## The gap between filled and empty levels and maximum shift of a host atom of point defects in crystals that contain tellurium

For 11 point defects in crystals that contain tellurium, the table shows the gap between filled and empty levels and maximum shift of a host atom. These were obtained from r2SCAN calculations in VASP 6.6.1.

```json
[
  {"crystal": "MgTe", "crystal structure": "NiAs type", "defect": "Te interstitial, cell of 49 atoms", "gap between filled and empty levels (eV)": 1.63, "max. shift of a host atom (Å)": 1.3},
  {"crystal": "Mg3Te2Se", "crystal structure": "I-4m2", "defect": "Mg vacancy (next to 2 Se and 2 Te), cell of 29 atoms", "gap between filled and empty levels (eV)": 1.13, "max. shift of a host atom (Å)": 0.8},
  {"crystal": "Cd4HgTe3Se2", "crystal structure": "Imm2", "defect": "Se vacancy (site 2 of 2), cell of 29 atoms", "gap between filled and empty levels (eV)": 1.04, "max. shift of a host atom (Å)": 0.8},
  {"crystal": "As2Te3", "crystal structure": "–", "defect": "Te-on-As antisite, sheet, cell of 30 atoms", "gap between filled and empty levels (eV)": 0.73, "max. shift of a host atom (Å)": 0.3},
  {"crystal": "Zn3Cd3Te5Se", "crystal structure": "P3m1", "defect": "Te-on-Zn antisite (next to 1 Se and 3 Te), cell of 36 atoms", "gap between filled and empty levels (eV)": 0.58, "max. shift of a host atom (Å)": 0.5},
  {"crystal": "GeTe", "crystal structure": "R3m", "defect": "Te vacancy, cell of 31 atoms", "gap between filled and empty levels (eV)": 0.43, "max. shift of a host atom (Å)": 0.8},
  {"crystal": "GeSb2Te4", "crystal structure": "–", "defect": "Te vacancy (next to 3 Ge and 3 Sb), sheet, cell of 27 atoms", "gap between filled and empty levels (eV)": 0.42, "max. shift of a host atom (Å)": 0.5},
  {"crystal": "Cd2Hg2Te3Se", "crystal structure": "R3m", "defect": "Te-on-Hg antisite (next to 3 Se and 1 Te), cell of 32 atoms", "gap between filled and empty levels (eV)": 0.14, "max. shift of a host atom (Å)": 0.2},
  {"crystal": "HgPbTeS", "crystal structure": "R3m", "defect": "Pb-on-Hg antisite, cell of 32 atoms", "gap between filled and empty levels (eV)": 0.00, "max. shift of a host atom (Å)": 0.3},
  {"crystal": "BiSb3Te2Se4", "crystal structure": "–", "defect": "Sb vacancy (site 1 of 3), sheet, cell of 19 atoms", "gap between filled and empty levels (eV)": 0.00, "max. shift of a host atom (Å)": 0.5},
  {"crystal": "Ge2Sb2Te5", "crystal structure": "Cm", "defect": "Sb-on-Te antisite (site 2 of 5), cell of 36 atoms", "gap between filled and empty levels (eV)": 0.00, "max. shift of a host atom (Å)": 0.1}
]
```

Crystals with a larger gap between filled and empty levels mostly have a larger maximum shift of a host atom as well. There are exceptions. Compare the Te-on-As antisite in As2Te3 with the Te vacancy in GeSb2Te4. The gap between filled and empty levels is larger for the Te-on-As antisite in As2Te3 (0.73 eV) than for the Te vacancy in GeSb2Te4 (0.42 eV). Still, the maximum shift of a host atom of the Te-on-As antisite in As2Te3 is smaller, at 0.3 Å against 0.5 Å. The gap between filled and empty levels averages 0.14 eV over the 3 crystals that contain antimony. Over the rest it averages 0.71 eV.